A table of Fermi velocity and density of states near the Fermi level for crystals that contain vanadium

The table lists the Fermi velocity and density of states near the Fermi level of 13 crystals that contain vanadium, calculated with PBEsol in VASP 6.6.1. The crystal structures had been relaxed with PBE before these calculations. The mean atomic mass was not calculated with the method above. It follows from the chemical formula.

| crystal | mean atomic mass (u) | mean Fermi velocity (×10⁵ m/s) | DOS within 0.2 eV of the Fermi level (states/eV per atom) |
|---|---|---|---|
| NbVW2 (P2/m) | 127.88 | 4.784 | 0.81 |
| ScZr2V (Pmm2) | 69.59 | 2.180 | 1.21 |
| TaVC2 (R-3m) | 63.98 | 4.823 | 0.42 |
| V2SeS (P-6m2) | 53.23 | 1.984 | 0.85 |
| VMn (CsCl type) | 52.94 | 4.807 | 0.38 |
| ScTi2V (Pmm2) | 47.91 | 1.944 | 1.29 |
| NbVN2 (P3m1) | 42.97 | 2.655 | 0.55 |
| ZrVN2 (Pmm2) | 42.55 | 2.248 | 0.75 |
| ZrVC2 (R-3m) | 41.55 | 3.884 | 0.46 |
| VBrO2 (P4/mmm) | 40.71 | 2.910 | 0.25 |
| VAl (P4/mmm) | 38.96 | 3.544 | 0.73 |
| TiVC2 (R-3m) | 30.71 | 4.024 | 0.42 |
| VSi2B (R3m) | 29.48 | 4.615 | 0.45 |

Among these crystals, the Fermi velocity is highest for TaVC2 (4.823 ×10⁵ m/s) and lowest for ScTi2V (1.944 ×10⁵ m/s). As a tendency, the density of states near the Fermi level decreases as the Fermi velocity increases, so crystals with a higher Fermi velocity mostly show a lower density of states near the Fermi level. An exception is NbVW2, whose Fermi velocity of 4.784 ×10⁵ m/s is higher than that of VBrO2 (2.910 ×10⁵ m/s), while its density of states near the Fermi level, 0.81 states/eV per atom, is higher than that of VBrO2, 0.25 states/eV per atom.